Below are 7 crystals of space group P-6m2. Their density of states near the Fermi level and Fermi velocity come from calculations with LAK, run in VASP. Before these calculations, each structure had been relaxed with PBE. Unlike the other columns, the mean atomic mass was not computed. It is simply read off from the formula.

\begin{tabular}{lrrr}
\hline
crystal & DOS within 0.2 eV of the Fermi level (states/eV per atom) & mean atomic mass (u) & mean Fermi velocity (×10⁵ m/s) \\
\hline
HfNbN2 & 0.49 & 74.85 & 5.6 \\
OsBC & 0.62 & 71.02 & 5.6 \\
AlCo2Ni & 0.77 & 50.89 & 2.9 \\
ZrMoN2 & 0.17 & 53.80 & 2.1 \\
Co2NiPd & 0.96 & 70.74 & 3.4 \\
HfVN2 & 0.47 & 64.36 & 3.2 \\
ZrHfN2 & 0.24 & 74.43 & 6.5 \\
\hline
\end{tabular}

Knowing the mean atomic mass of a crystal here tells us little about its density of states near the Fermi level. The two are not clearly related. The highest density of states near the Fermi level in this set belongs to Co2NiPd, and the lowest density of states near the Fermi level belongs to ZrMoN2. Their values are 0.96 states/eV per atom and 0.17 states/eV per atom.